Distance to the site's neighbours, change in volume per atom and substitution energy of point defects in crystals that contain indium

I ran PET-OMat-S calculations in UPET for 11 point defects in crystals that contain indium, and the table gives the resulting distance to the site's neighbours, change in volume per atom and substitution energy.

\begin{tabular}{lrrrrr}
\hline
crystal & crystal structure & defect & mean distance to neighbours (Å) & change in volume (\%) & substitution energy (eV) \\
\hline
Sc2InN3 & P-3m1 & Mg-doped, +3\% biaxial strain in the (0001) plane, cell of 24 atoms & 2.32 & -0.987 & -1.458 \\
InTl & R-3m & Zn-doped, cell of 32 atoms & 3.35 & -1.026 & 0.370 \\
AlIn5As2P4 & P3m1 & Te-doped, cell of 48 atoms & 2.87 & 1.156 & 0.070 \\
Al3InO6 & R3 & Ce-doped, cell of 40 atoms & 2.25 & 5.919 & 1.715 \\
InAlN2 & P3m1 & Ga-doped, cell of 36 atoms & 2.04 & 0.538 & 1.691 \\
GaInAsP & Pmm2 & Sn-doped, −1\% biaxial strain in the (001) plane, cell of 32 atoms & 2.60 & 0.164 & 0.540 \\
Al3InAs2P2 & Pm & Sn-doped, +2.4\% biaxial strain in the (001) plane, cell of 32 atoms & 2.67 & 0.925 & 1.865 \\
Ga3InN4 & P3m1 & Cd-doped, cell of 32 atoms & 2.20 & 2.465 & 3.063 \\
Al2In6AsN7 & Cm & Ge-doped, cell of 32 atoms & 1.94 & -1.892 & 0.348 \\
AlInO3 & R3c & Sn-doped, cell of 40 atoms & 2.09 & 3.234 & 4.821 \\
Ga5In2P7 & Imm2 & Pb-doped, cell of 28 atoms & 2.65 & 1.137 & 1.377 \\
\hline
\end{tabular}

The smallest change in volume per atom belonged to Ge-doped Al2In6AsN7 (-1.892 %) and the largest change in volume per atom to Ce-doped Al3InO6 (5.919 %). Crystals with a larger change in volume per atom mostly had a higher substitution energy as well. This did not hold for Te-doped AlIn5As2P4 compared with Ga-doped InAlN2. With a larger change in volume per atom of 1.156 % against 0.538 %, Te-doped AlIn5As2P4 still had a lower substitution energy, 0.070 eV against 1.691 eV.

The energies refer to neutral defects, with the pure elements as the source and sink of atoms.